**Calculated Fermi velocities for crystals that contain zirconium**

What follows are calculated Fermi velocities for 11 crystals that contain zirconium. I did the calculations in Quantum ESPRESSO at the PBE level. The crystal structures I started from were relaxed with PBEsol. I added the mean atomic mass for comparison, but it comes straight from the formula rather than from the calculations.

```
crystal	structure	mean Fermi velocity (×10⁵ m/s)	mean atomic mass (u)
Zr2CN	P4/mmm	8.125	52.12
ZrTiN2	P4/mmm	7.448	41.78
ZrNbCN	R3m	6.732	52.54
ZrHfCN	P3m1	5.193	73.93
ZrTiC2	P4/mmm	5.023	40.78
ZrTaN2	P-3m1	4.947	75.05
ZrHf	R-3m	4.710	134.86
ZrMoN2	P-6m2	4.614	53.80
ZrMoN2	P-3m1	3.577	53.80
ZrCu	CsCl type	2.965	77.39
YZrHf2	P-6m2	2.692	134.28
```

I get the highest Fermi velocity for Zr2CN (8.125 ×10⁵ m/s) and the lowest Fermi velocity for YZrHf2 (2.692 ×10⁵ m/s). Where the Fermi velocity is higher, the mean atomic mass is mostly lower. ZrTaN2 and ZrMoN2 (P-3m1) don't fit the trend. Although ZrTaN2 has the higher Fermi velocity (4.947 ×10⁵ m/s versus 3.577 ×10⁵ m/s), its mean atomic mass is higher: 75.05 u against 53.80 u.